This section reports density and formation energy of 10 crystals of space group Fm-3m, computed with LDA in Quantum ESPRESSO 7.5. The mean atomic mass requires no calculation beyond the formula of each crystal.

| crystal | mean atomic mass (u) | density (g/cm³) | formation energy (eV/atom) |
|---|---|---|---|
| Sr2ZrTiO6 | 41.0 | 5.425 | −3.60 |
| La2AlFeO6 | 45.7 | 7.253 | −3.22 |
| La2TiMnO6 | 47.7 | 7.171 | −3.31 |
| Ba2FeCoO6 | 48.5 | 7.067 | −2.16 |
| La2AlRuO6 | 50.2 | 7.505 | −3.05 |
| BaSrZr2O6 | 50.3 | 5.949 | −3.64 |
| La2TiRuO6 | 52.3 | 7.438 | −3.09 |
| TaSn2BiO6 | 72.3 | 8.119 | −1.77 |
| HfTiPb2O6 | 73.7 | 9.696 | −2.75 |
| CuHg3 | 166.3 | 15.026 | 0.21 |

A higher formation energy mostly goes with a higher density in this set. A counterexample is Ba2FeCoO6 against La2TiRuO6: its formation energy is higher (−2.16 eV/atom against −3.09 eV/atom), but its density of 7.067 g/cm³ is lower than the 7.438 g/cm³ of La2TiRuO6. In this table the formation energy is highest for CuHg3 and lowest for BaSrZr2O6, with values of 0.21 eV/atom and −3.64 eV/atom.